Crystals that contain arsenic compared by net spin moments per atom

This table covers 10 crystals that contain arsenic. Their net spin moments per atom were calculated in VASP at the TPSS level. All crystal structures used here come from an earlier relaxation with PBEsol. No calculation is needed for the mean atomic mass, which the formula fixes.

| crystal | net moment per atom (μB) | mean atomic mass (u) |
|---|---|---|
| BaMnAsP (I4/mmm) | 0.000 | 75 |
| TaMn6Al3As3 (P-6m2) | 0.903 | 63 |
| Na2Mn2SbAs (P4mm) | 0.000 | 59 |
| ZrMn6Al3As3 (P-6m2) | 0.912 | 56 |
| Fe4AsP (P4mm) | 0.000 | 55 |
| CaCo2AsP (I4mm) | 0.234 | 53 |
| TiMn6Al3As3 (P-6m2) | 0.911 | 53 |
| CaMn2AsP (I4mm) | 0.660 | 51 |
| CaCr2AsP (I4mm) | 0.583 | 50 |
| BaNi2As2O8 (R-3) | 0.000 | 41 |

For ZrMn6Al3As3 and Fe4AsP, the mean atomic mass barely differs (56 u, 55 u), while the net spin moment per atom does (0.912 μB, 0.000 μB). In this table, mean atomic mass and net spin moment per atom show no clear relation. The 3 crystals that contain aluminium have a mean net spin moment per atom of 0.909 μB, the others 0.211 μB.